### Band gap, density and mean nearest-neighbour distance of crystals with the rock-salt structure

Below you find the band gap, density and mean nearest-neighbour distance of 7 crystals with the rock-salt structure. None of these values were measured. They were calculated with LDA+SOC in VASP 6.6.1. Note the mean atomic mass in the table. It depends only on the formula and is not a calculation result.

| crystal | band gap (eV) | mean atomic mass (u) | density (g/cm³) | mean nearest-neighbour distance (Å) |
|---|---|---|---|---|
| SnSe | 0.207 | 98.8 | 6.40 | 2.950 |
| SnS | 0.213 | 75.4 | 5.42 | 2.848 |
| PbSe | 0.328 | 143.1 | 8.63 | 3.019 |
| CaSe | 1.566 | 59.5 | 4.05 | 2.902 |
| MgSe | 1.571 | 51.6 | 4.36 | 2.699 |
| BaSe | 1.579 | 108.2 | 5.26 | 3.244 |
| SrSe | 1.741 | 83.3 | 4.79 | 3.067 |

The mean nearest-neighbour distance is largest for BaSe. Its value is 3.244 Å. The mean nearest-neighbour distance is smallest for MgSe. Its value is 2.699 Å. A pattern appears when we sort by mean nearest-neighbour distance. As the mean nearest-neighbour distance becomes larger, the mean atomic mass mostly becomes higher. Some crystals may break the pattern. Take CaSe and SnS as a counterexample. Their mean nearest-neighbour distance values are 2.902 Å and 2.848 Å. Their mean atomic mass values are 59.5 u and 75.4 u. So CaSe has the larger mean nearest-neighbour distance, but its mean atomic mass is lower.